We collect here the minimum direct gap, volume per atom, effective hole mass and effective electron mass of 15 crystals that contain mercury. Each value was computed with PBEsol using VASP.

| crystal | structure | minimum direct gap (eV) | volume per atom (Å³) | hole mass (mₑ) | electron mass (mₑ) |
|---|---|---|---|---|---|
| Mg2HgTe3 | I-4m2 | 1.018 | 33.778 | 0.25 | 0.105 |
| HgPb5Te5S | Cm | 0.869 | 38.033 | 0.35 | 0.298 |
| Zn3HgSe2S2 | P3m1 | 0.674 | 22.314 | 0.23 | 0.083 |
| Mg2CdHgTe4 | Cm | 0.952 | 33.883 | 0.24 | 0.098 |
| MgZnHgTe3 | Cm | 0.779 | 31.855 | 0.16 | 0.067 |
| Zn6CdHgS8 | P3m1 | 0.824 | 20.599 | 0.45 | 0.158 |
| Cd5HgSeS5 | P3m1 | 0.408 | 25.483 | 0.23 | 0.072 |
| ZnCd2Hg2S5 | Imm2 | 0.407 | 23.864 | 0.15 | 0.060 |
| Zn3HgS4 | Cm | 1.131 | 20.683 | 0.36 | 0.129 |
| Cd4HgS5 | Cm | 0.647 | 24.949 | 0.21 | 0.080 |
| HgPtO2 | P2_1/c | 0.959 | 14.876 | 0.82 | 1.356 |
| Mg3HgS4 | P-4m2 | 1.772 | 23.225 | 0.63 | 0.226 |
| CdHgSn2Te4 | Cm | 0.638 | 31.057 | 0.25 | 0.197 |
| MgCd2HgSe4 | Cm | 0.523 | 27.875 | 0.17 | 0.062 |
| Na2HgI4 | I-4 | 2.226 | 41.671 | 0.83 | 0.402 |

Of the crystals listed, Na2HgI4 has the largest volume per atom, at 41.671 Å³. The smallest volume per atom belongs to HgPtO2, at 14.876 Å³. The table shows no clear relation between the effective hole mass and the volume per atom.